Calculated with PBE in GPAW 26.7.0, the elastic constant C13, shear modulus, formation energy and longitudinal speed of sound of 11 crystals that contain tellurium are collected in the table below.

```
crystal            C13 (GPa)  shear modulus (GPa)  formation energy (eV/atom)  longitudinal speed of sound (km/s)
Zn2TeSe (R3m)             28                   25                       −0.56                                3.94
Zn2TeSe (P3m1)            27                   24                       −0.56                                3.91
ZnBeCdTe3 (P3m1)          26                   21                       −0.37                                3.63
Ge4TeSe3 (R3m)            22                   21                       −0.18                                3.38
HgTe (wurtzite)           21                   13                       −0.19                                2.63
HgCdTe2 (P3m1)            21                   13                       −0.32                                2.81
GeSn2Te2Se (P3m1)         20                   20                       −0.25                                3.13
GeTe (R3m)                18                   24                       −0.10                                3.32
GaTlTe2 (I4/mcm)          12                   12                       −0.37                                2.33
ZrMoTe8 (P422)            11                   21                       −0.35                                3.03
NbTe4 (P4/mcc)            10                   21                       −0.33                                3.00
```

Of all entries, Zn2TeSe (R3m) has the highest elastic constant C13 at 28 GPa, while NbTe4 has the lowest at 10 GPa. Crystals with a higher longitudinal speed of sound mostly have a higher elastic constant C13 as well, though not in every case. Against the tendency, ZrMoTe8 shows a higher longitudinal speed of sound than HgTe (3.03 km/s vs. 2.63 km/s), while its elastic constant C13 is lower (11 GPa vs. 21 GPa). The 3 crystals that contain zinc have a mean elastic constant C13 of 27 GPa. The others average 17 GPa.